Summary of transverse speed of sound, density and elastic constant C13 for crystals that contain silicon

This memo reports the transverse speed of sound, density and elastic constant C13 of 13 crystals that contain silicon. All values were calculated with PBEsol using VASP.

```
crystal             transverse speed of sound (km/s)  density (g/cm³)  C13 (GPa)
NbSi3C4 (P-4m2)                                4.760             4.15        153
ScTaSiGeO8 (I-4m2)                             4.087             5.82        149
Co3NiSi3Ge (R3)                                3.756             7.39        144
MoSi2 (P6_222)                                 5.001             6.36        131
LaNbSi2O8 (I-4m2)                              3.725             4.88        124
ZrSi3GeSnN8 (R3m)                              4.774             5.53        119
LaRh2Si2 (I4/mmm)                              3.328             7.77         96
HfSiS4 (I4_1/amd)                              3.181             4.55         64
HfTaSi2 (P4/mmm)                               2.459             9.86         41
SiGe2Sn3 (P3m1)                                2.293             5.22         31
SiSn (wurtzite)                                2.912             4.53         26
Mg4SiGe (P4/mmm)                               4.117             2.58         25
SiSe2 (P4_12_12)                               2.009             4.09         15
```

Of the crystals in the table, MoSi2 has the highest transverse speed of sound, at 5.001 km/s, and SiSe2 has the lowest, at 2.009 km/s. As a rule, though not without exceptions, the crystals with the higher elastic constant C13 are also those with the higher transverse speed of sound. The tendency is not followed by LaRh2Si2 and Mg4SiGe. Here LaRh2Si2 has the higher elastic constant C13, 96 GPa compared with 25 GPa, while its transverse speed of sound of 3.328 km/s is lower than the value of 4.117 km/s for Mg4SiGe. A second exception is given by ScTaSiGeO8 and ZrSi3GeSnN8. Of the two, the higher elastic constant C13 belongs to ScTaSiGeO8 (149 GPa, against 119 GPa for ZrSi3GeSnN8), while its transverse speed of sound of 4.087 km/s is nonetheless lower than the 4.774 km/s of ZrSi3GeSnN8.